## Films with (11-20) faces: ionisation energy, electron affinity and minimum direct gap

We now look at 15 films with (11-20) faces. Their ionisation energy, electron affinity and minimum direct gap, as given below, come from r2SCAN+D4 calculations carried out in VASP 6.6.1. Before these calculations, the structures were relaxed with a different method, PBE.

```
crystal	crystal structure	film	ionisation energy (eV)	electron affinity (eV)	minimum direct gap (eV)
GaInAsP(11-20)	P3m1	4.1 Å	5.78	3.6	2.179
Si3C(11-20)	P3m1	6.8 Å	4.85	4.5	0.717
HgCdSe2(11-20)	P3m1	4.4 Å	5.95	3.9	2.013
LiCl(11-20)	wurtzite	9.8 Å	7.92	1.3	6.643
LiGaSe2(11-20)	–	8 Å, Se at the surface	6.04	4.3	1.719
Li2Ga2TeSe3(11-20)	–	8 Å, Te at the surface	5.94	4.3	1.594
Cd5Se2S3(11-20)	R-3m	4.0 Å	5.60	4.2	1.391
Al8BiSbAs4P2(11-20)	–	8 Å, Bi at the surface	5.24	4.1	1.468
Mg3ZnO4(11-20)	P3m1	6.6 Å	5.73	2.9	2.843
GaInSb2(11-20)	P3m1	6.8 Å	5.11	4.4	1.158
Ga3Sb2As(11-20)	P3m1	8.6 Å	4.89	4.0	1.093
Ga2InSb2As(11-20)	P3m1	8.8 Å	4.92	3.9	0.990
Al4SbAs2P(11-20)	–	8 Å, Sb at the surface	5.41	4.2	1.506
Cd2SeS(11-20)	P3m1	8.6 Å	6.27	4.2	2.080
MgCd2Te3(11-20)	P3m1	4.7 Å	5.85	3.2	2.624
```

- The electron affinity ranges from 1.3 eV for LiCl(11-20) up to 4.5 eV for Si3C(11-20).
- Crystals with a larger electron affinity mostly have a smaller minimum direct gap, although this is a tendency rather than a strict rule.
- Compare LiGaSe2(11-20) with Ga2InSb2As(11-20). Although the electron affinity of LiGaSe2(11-20) (4.3 eV) is larger than that of Ga2InSb2As(11-20) (3.9 eV), the minimum direct gap of LiGaSe2(11-20) (1.719 eV) is larger than that of Ga2InSb2As(11-20) (0.990 eV).